Calculated values of ionisation energy and electron affinity: films that contain titanium

Calculated ionisation energy and electron affinity are given below for 9 films that contain titanium. All values were obtained with HSE06 using VASP 6.6.1. Structural relaxation was carried out separately, with PBE, before these values were calculated.

| crystal | crystal structure | film | ionisation energy (eV) | electron affinity (eV) |
|---|---|---|---|---|
| Ba2TiO4(001) | I4/mmm | 6.7 Å | 4.192 | 1.011 |
| TiHgN2(11-20) | P3m1 | 5.1 Å | 5.215 | 2.865 |
| TiSiC2(11-20) | P6_3mc | 8.0 Å | 4.732 | 3.080 |
| ZrTiO4(100) | – | 8 Å, O at the surface | 7.851 | 3.324 |
| HfTiO4(100) | P2_1 | 4.9 Å | 8.418 | 4.221 |
| MgTi2O5(010) | Cmcm | 9.8 Å | 8.741 | 4.552 |
| TiO2(100) | P4_2/mnm | 11.6 Å | 8.653 | 5.130 |
| TiSnS4(110) | Imma | 10.2 Å | 6.867 | 5.175 |
| TiSiO4(100) | Cmmm | 12.6 Å | 8.714 | 5.848 |

Crystals with a larger electron affinity generally have a higher ionisation energy as well, though not without exception. Compare TiSnS4(110) and HfTiO4(100): the electron affinity is larger for TiSnS4(110) (5.175 eV as opposed to 4.221 eV), yet the ionisation energy of TiSnS4(110) is lower, at 6.867 eV against 8.418 eV. The ionisation energy ranges from 4.192 eV for Ba2TiO4(001) to 8.741 eV for MgTi2O5(010).